I calculated density, minimum direct gap and lattice parameter a for 10 crystals of space group P-4m2 that contain arsenic with SCAN, using VASP. The results are collected in the table below. I derived the mean atomic mass from each formula. It is not a calculated result.

```
crystal     density (g/cm³)  mean atomic mass (u)  minimum direct gap (eV)  a (Å)
AlGaIn2As4            5.127                    78                      0.6  4.158
B2BiAs                7.495                    76                      0.9  3.613
Ga2AsP                4.745                    61                      1.4  3.929
In2AsP                5.186                    84                      0.4  4.238
GaBAs2                5.360                    58                      0.9  3.651
B2SbAs                5.724                    55                      1.1  3.545
GaAlAs2               4.497                    62                      1.4  4.009
Ga3InAs4              5.386                    78                      0.4  4.078
AlInAs2               4.779                    73                      1.1  4.160
Al2SbAs               4.008                    63                      1.0  4.186
```

Crystals with a higher mean atomic mass mostly have a larger lattice parameter a as well. B2BiAs and GaAlAs2 are an exception. B2BiAs has the higher mean atomic mass (76 u against 62 u). Yet its lattice parameter a is smaller, at 3.613 Å against 4.009 Å.